# Crystals of space group P3_221 that contain oxygen compared by formation energy and mean nearest-neighbour distance

For 6 crystals of space group P3_221 that contain oxygen, the formation energy and mean nearest-neighbour distance were calculated in MACE at the MACE-MPA-0 level and are listed below. The mean atomic mass is not a calculated result. It follows directly from the formula.

| crystal | formation energy (eV/atom) | mean nearest-neighbour distance (Å) | mean atomic mass (u) |
|---|---|---|---|
| CO2 | -0.91 | 1.399 | 14.67 |
| AlNO4 | -1.11 | 1.449 | 17.50 |
| SiO2 | -2.97 | 1.626 | 20.03 |
| GeO2 | -1.79 | 1.763 | 34.88 |
| AlBiO4 | -1.65 | 1.827 | 49.99 |
| TiO2 | -3.18 | 1.828 | 26.62 |

By and large, mean nearest-neighbour distance increases along with mean atomic mass across these crystals. Compare GeO2 with TiO2. The mean atomic mass of GeO2 is higher (34.88 u against 26.62 u), yet its mean nearest-neighbour distance (1.763 Å) is smaller than that of TiO2 (1.828 Å). Each step in CO2 1.399 Å, SiO2 1.626 Å, GeO2 1.763 Å swaps one element for a heavier member of the same group, and each step raises the mean nearest-neighbour distance.